### Calculated mean nearest-neighbour distance, minimum optical phonon frequency and shear modulus of crystals of three elements

The mean nearest-neighbour distance, minimum optical phonon frequency and shear modulus in this table belong to 6 crystals of three elements and result from calculations with PET-OMat-S in UPET.

```
crystal  structure  mean nearest-neighbour distance (Å)  min. optical phonon at Γ (cm⁻¹)  shear modulus (GPa)
CrAlB3          Cm                                 1.95                           248.30                  142
Mg2MoB6     P6/mmm                                 1.98                           117.34                  142
HfTiN2       P-3m1                                 2.23                           140.59                  124
CoAsP         P2_1                                 2.27                           116.09                   95
VWO4        P2_1/c                                 1.99                           123.15                   95
TiWAs2        Imm2                                 2.57                           138.31                   89
```

Sort the table by shear modulus, and the mean nearest-neighbour distance mostly decreases along it. HfTiN2 does not fit this tendency: its shear modulus is higher than that of VWO4 (124 GPa against 95 GPa), yet its mean nearest-neighbour distance is larger, 2.23 Å against 1.99 Å.